Minimum direct gaps for a set of crystals that contain iodine

Listed below are 7 crystals that contain iodine together with their minimum direct gaps, as calculated in VASP at the optB88-vdW level. We take the structures as relaxed with PBEsol, a separate method from the one behind the tabulated values. Unlike the other columns, the mean atomic mass is fixed by the formula and was not computed.

```
crystal     structure  minimum direct gap (eV)  mean atomic mass (u)
BaScIO2          Cmcm                     2.94                    68
BaInIO2          Cmcm                     2.49                    82
BaLuIO2          Cmcm                     2.92                    94
Cs2HfI3Cl3        R3m                     2.47                   103
RbPbI2Br       P4/mmm                     1.31                   125
RbKPb2I6       P4/mmm                     1.31                   130
CsKPb2I6       P4/mmm                     1.32                   135
```

As a general trend, a crystal with a larger minimum direct gap tends to have a lower mean atomic mass. The trend does not hold for CsKPb2I6 and RbPbI2Br. Although the minimum direct gap of CsKPb2I6 is larger (1.32 eV against 1.31 eV), its mean atomic mass of 135 u is higher than the 125 u of RbPbI2Br. If we separate out the 3 crystals that contain lead, their mean minimum direct gap comes to 1.31 eV, compared with 2.71 eV for the rest.